The calculations cover 13 crystals of four elements. They were run with LDA in CP2K 2026.2. The table collects the resulting density, bulk modulus and Young's modulus.

```
crystal,structure,density (g/cm³),bulk modulus (GPa),Young's modulus (GPa)
AlGaAsP,I2_12_12_1,4.0,81.45,120.79
Sb2TeSeS,P2/m,6.1,46.66,72.01
Zn3Cd2Se2S3,R3m,5.1,69.80,67.52
AlIn2AsP2,I-4m2,4.5,72.37,91.31
Sc6TlSnB2,Fm-3m,5.4,90.05,166.28
GaCuTeS,Cc,5.6,74.47,88.22
LaYI2O2,Imma,6.0,36.30,59.81
Al2InBiAs2,P3m1,5.5,54.40,61.18
Al2Ga2SbAs3,Pm,4.7,68.84,102.70
In4TeSe2S,P3m1,5.6,29.59,38.32
ScInCu2O4,C2/m,5.7,150.29,109.89
HgSnTeSe,Pm,8.2,46.52,42.70
In4TeSeS2,P3m1,5.4,30.68,40.70
```

- Of all crystals in the table, ScInCu2O4 has the highest bulk modulus, at 150.29 GPa. The lowest bulk modulus belongs to In4TeSe2S, at 29.59 GPa.
- Crystals with a higher bulk modulus mostly have a higher Young's modulus as well. This is a tendency, not a strict rule.
- GaCuTeS and Al2Ga2SbAs3 do not fit the tendency. GaCuTeS has a higher bulk modulus (74.47 GPa, against 68.84 GPa for Al2Ga2SbAs3). Its Young's modulus is lower all the same (88.22 GPa, against 102.70 GPa).
- Consider the 5 crystals that contain selenium. Their bulk modulus averages 44.65 GPa. For all other crystals, the average is 78.52 GPa.